## Bulk modulus, minimum optical phonon frequency and mean nearest-neighbour distance of crystals that contain phosphorus

The table below lists the bulk modulus, minimum optical phonon frequency and mean nearest-neighbour distance of 11 crystals that contain phosphorus, all calculated with PET-MAD-S 1.6+D3(BJ) in UPET.

| crystal | structure | bulk modulus (GPa) | min. optical phonon at Γ (cm⁻¹) | mean nearest-neighbour distance (Å) |
|---|---|---|---|---|
| In6Sb2As3P | Pmm2 | 54.5 | 34 | 2.66 |
| In3As2P | I-4m2 | 60.5 | 51 | 2.59 |
| TaRuP | half-Heusler | 227.6 | 234 | 2.52 |
| AlGa4Sb3AsP | Cm | 59.9 | 55 | 2.49 |
| ZnAl2P2I2 | Fmm2 | 24.5 | 67 | 2.39 |
| GaP | wurtzite | 82.8 | 81 | 2.35 |
| ZnAlPS | R3m | 78.9 | 89 | 2.31 |
| AlBPN | P3m1 | 164.4 | 197 | 1.77 |
| B2PN | Pmc2_1 | 226.4 | 269 | 1.70 |
| InB5PN5 | Cm | 74.7 | 35 | 1.54 |
| GaB5PN5 | Cm | 79.5 | 29 | 1.52 |

TaRuP tops the list for bulk modulus with 227.6 GPa, while ZnAl2P2I2 comes last with 24.5 GPa. By and large, the higher the minimum optical phonon frequency, the higher the bulk modulus. Not every pair fits. With a minimum optical phonon frequency of 67 cm⁻¹, ZnAl2P2I2 is ahead of GaB5PN5 at 29 cm⁻¹, but its bulk modulus of 24.5 GPa is lower than the 79.5 GPa of GaB5PN5.